Computed lattice parameter a and density of states near the Fermi level of crystals of space group Amm2 that contain germanium

Listed here are 7 crystals of space group Amm2 that contain germanium together with their lattice parameter a and density of states near the Fermi level. The calculations used RPBE as implemented in SIESTA. Only the mean atomic mass is not calculated. It is fixed by the formula.

```
crystal,a (Å),DOS within 0.2 eV of the Fermi level (states/eV per atom),mean atomic mass (u)
Ta2SiGe3,4.816,0.29,101
Ti3CoPd2Ge3,3.772,0.79,70
W2SiGe3,4.727,0.26,102
Mo2SiGe3,4.723,0.21,73
Zr3CoPd2Ge3,3.926,0.61,85
V2SiGe3,4.637,0.46,58
La2CdGe,4.493,1.18,116
```

On the whole, density of states near the Fermi level runs against lattice parameter a: where the lattice parameter a is larger, the density of states near the Fermi level tends to be lower. Compare Ta2SiGe3 with Mo2SiGe3. Ta2SiGe3 has the larger lattice parameter a, 4.816 Å against 4.723 Å, and still its density of states near the Fermi level of 0.29 states/eV per atom is higher than the 0.21 states/eV per atom of Mo2SiGe3. At the top of the range in lattice parameter a stands Ta2SiGe3 with 4.816 Å. At the bottom stands Ti3CoPd2Ge3 with 3.772 Å.